Table of effective hole mass, minimum optical phonon frequency and volume per atom for crystals that contain phosphorus

For 11 crystals that contain phosphorus, the effective hole mass, minimum optical phonon frequency and volume per atom were calculated with rVV10 in the unnamed plane-wave code and are given in the table.

```
crystal           hole mass (mₑ)  min. optical phonon at Γ (cm⁻¹)  volume per atom (Å³)
B6PN5 (R32)                 0.47                          −221.66                  10.5
B2PN (C2/m)                 0.60                            39.18                  12.7
AlB2PN2 (Cm)                1.24                           −65.31                  13.7
GaB2PN2 (Cm)                1.30                           −85.56                  13.8
InB2PN2 (Cm)                1.10                           −84.98                  14.8
AgBP2S6 (C2)                0.90                            47.71                  21.1
GaAsP2S6 (R3)               0.94                            35.23                  23.2
GaAsP2Se6 (R3)              0.56                            33.49                  26.2
PTeI (P3m1)                 0.35                            69.96                  30.6
ScPbPCl2 (P-6m2)            1.31                           −88.57                  34.2
ScPbPBr2 (P-6m2)            0.94                           −77.40                  36.0
```

The table shows no clear relation between the minimum optical phonon frequency and the volume per atom. For the 6 crystals that contain boron, the mean volume per atom is 14.4 Å³, against 30.0 Å³ for the rest.

In the series AlB2PN2 13.7 Å³, GaB2PN2 13.8 Å³, InB2PN2 14.8 Å³, the volume per atom rises at each step down the group. Of all entries, ScPbPBr2 has the largest volume per atom (36.0 Å³) and B6PN5 the smallest volume per atom (10.5 Å³). Any negative entry in the phonon table represents an imaginary frequency. This signals that the structure is not stable in the form considered. Whether all of these crystals can be made is not shown by the calculations. Some exist only on paper.